### Elemental crystals: volume per atom and density

Below are volume per atom and density of 12 elemental crystals. All values were calculated with PBE using the unnamed code.

```
crystal,volume per atom (Å³),density (g/cm³)
Au (I4/mmm),17.97,18.2
Pt (Fmm2),18.43,17.6
Hf (R-3m),22.52,13.2
As (Pm-3n),19.63,6.3
Ge (F-43m),23.68,5.1
I (Pmmm),55.75,3.8
C (P-4c2),5.87,3.4
P (P-6m2),17.72,2.9
Si (Pmma),22.45,2.1
Si (Pnnm),23.24,2.0
Cs (P1),117.22,1.9
C (P4_2/mcm),12.61,1.6
```

The density ranges from 1.6 g/cm³ for C (P4_2/mcm) to 18.2 g/cm³ for Au. Volume per atom and density look unrelated across these entries.

To get density, divide the mean atomic mass by the volume per atom. If the mass is in u and the volume in Å³, a factor of 1.6605 gives g/cm³. Hf and Si (Pmma) have nearly the same volume per atom, 22.52 Å³ and 22.45 Å³, but clearly different densities, 13.2 g/cm³ and 2.1 g/cm³.